**Table of net spin moment per atom and surface energy for films that contain platinum**

Below are calculated net spin moment per atom and surface energy for 14 films that contain platinum. Method: PBEsol, program: VASP.

| crystal | crystal structure | film | net moment per atom (μB) | surface energy (J/m²) |
|---|---|---|---|---|
| CrPtTe4(10-10) | P-3m1 | 3.4 Å | 0.667 | 0.504 |
| CePt(110) | Cmcm | 7.2 Å | 0.407 | 1.433 |
| VPtSi(110) | half-Heusler | 8.2 Å | 0.312 | 1.943 |
| MnPt3(111) | Cu3Au type | 15.6 Å | 1.078 | 1.991 |
| Co2NiPt3(100) | C2/m | 6.5 Å | 0.972 | 2.097 |
| Co3Pt(111) | Cu3Au type | 6.2 Å | 1.448 | 2.232 |
| MnFeNiPt(11-20) | R3m | 6.7 Å | 1.804 | 2.252 |
| Ni4PdPt2(11-20) | R3m | 5.3 Å | 0.576 | 2.272 |
| NiPt(10-10) | R-3m | 6.2 Å | 0.555 | 2.301 |
| CoNi2Pt2(010) | Imm2 | 7.2 Å | 0.805 | 2.388 |
| Fe2Ni3Pt(110) | P4/mmm | 3.6 Å | 1.401 | 2.456 |
| FeCo2Pt3(110) | P4/mmm | 5.6 Å | 1.416 | 2.580 |
| Fe3Ni2Pt(100) | Cmmm | 7.2 Å | 1.681 | 2.657 |
| CoNiPtRu(110) | P4mm | 7.4 Å | 0.296 | 2.771 |

There is no clear trend linking net spin moment per atom to surface energy among these crystals. Look at MnFeNiPt(11-20) and Ni4PdPt2(11-20): surface energy of 2.252 J/m² and 2.272 J/m², nearly equal, net spin moment per atom of 1.804 μB and 0.576 μB, clearly not.